### Computed density of states near the Fermi level and defect formation energy across niobium vacancies

For 7 niobium vacancies, the density of states near the Fermi level and defect formation energy were calculated with PBE using VASP 6.6.1, and the results are given below.

\begin{tabular}{lrrrr}
\hline
crystal & crystal structure & defect & DOS within 0.4 eV of the Fermi level (states/eV per atom) & defect formation energy (eV) \\
\hline
NbSe2 & – & Nb vacancy, sheet, cell of 35 atoms & 0.5 & 1.1 \\
Ta2Nb2C3 & R3m & Nb vacancy (6-fold site), cell of 27 atoms & 0.4 & 4.8 \\
Nb3WSi8 & Immm & Nb vacancy (site 1 of 2), cell of 35 atoms & 0.4 & 4.4 \\
Ta2NbCN2 & Pm & Nb vacancy, cell of 35 atoms & 0.3 & 6.2 \\
TaNbN2 & P-6m2 & Nb vacancy, cell of 35 atoms & 0.2 & 3.5 \\
Nb6AlSiC4 & P-6m2 & Nb vacancy (site 1 of 3), cell of 47 atoms & 0.4 & 3.6 \\
TiNbCN & R3m & Nb vacancy, cell of 27 atoms & 0.3 & 3.3 \\
\hline
\end{tabular}

Sorting by defect formation energy gives no clear order in density of states near the Fermi level. The 3 crystals that contain tantalum have a mean defect formation energy of 4.8 eV, the others a mean of 3.1 eV. Of all entries, the Nb vacancy in Ta2NbCN2 has the highest defect formation energy, 6.2 eV, and the Nb vacancy in NbSe2 the lowest, 1.1 eV.

The energies listed are for neutral defects, where atoms are exchanged with the pure elements.